## Crystals of space group Pmn2_1 and their minimum direct gap and effective electron mass

In this section we compare 7 crystals of space group Pmn2_1. With SCAN in VASP, we calculate their minimum direct gap and effective electron mass, which the table lists. For the geometry, we rely on a prior relaxation with PBEsol. The column for mean atomic mass needs no calculation, since the formula alone determines it.

| crystal | mean atomic mass (u) | minimum direct gap (eV) | electron mass (mₑ) |
|---|---|---|---|
| Li3AsO4 | 19.97 | 4.859 | 0.6 |
| AlInP2 | 50.94 | 1.920 | 0.3 |
| MgZnO2 | 30.42 | 2.303 | 0.3 |
| GaInSeS | 73.89 | 1.700 | 0.2 |
| InAlN2 | 42.45 | 1.448 | 0.2 |
| InAlSb2 | 96.33 | 0.630 | 0.1 |
| AlInAs2 | 72.91 | 1.000 | 0.1 |

Li3AsO4 has the largest minimum direct gap in the table (4.859 eV), and InAlSb2 has the smallest minimum direct gap (0.630 eV). As a rule, the table shows a larger minimum direct gap for crystals whose effective electron mass is larger.